For 10 tungsten-doped crystals, we calculated the distance to the site's neighbours, change in volume per atom and substitution energy with r2SCAN, using the unnamed plane-wave code, and collect the results here.

```
crystal     crystal structure                     defect  mean distance to neighbours (Å)  change in volume (%)  substitution energy (eV)
MgMoO4                   C2/m  W-doped, cell of 24 atoms                           1.7775                 0.172                      -0.7
BaMoO4                 I4_1/a  W-doped, cell of 24 atoms                           1.7831                 0.116                      -0.7
BaTiO3                   P4mm  W-doped, cell of 40 atoms                           1.9501                -0.892                       3.7
NbMoN2                   Pmm2  W-doped, cell of 32 atoms                           2.1733                -0.389                       2.3
Ta3S5                      P1  W-doped, cell of 32 atoms                           2.4371                 0.895                       2.1
Cu2ZnSnSe4              I-42m  W-doped, cell of 32 atoms                           2.4406                -1.205                       1.8
CoSi                    P2_13  W-doped, cell of 32 atoms                           2.6015                 3.227                       2.4
ZnTe              zinc blende  W-doped, cell of 32 atoms                           2.6356                 0.301                       4.8
PtMo3                   Pm-3n  W-doped, cell of 32 atoms                           2.8989                 0.058                       0.2
Nb3Ge                   Pm-3n  W-doped, cell of 32 atoms                           2.9606                -0.558                       0.4
```

For these crystals, knowing the substitution energy says little about the change in volume per atom. Each defect is neutral, with its energy given for atoms exchanged with the pure elements.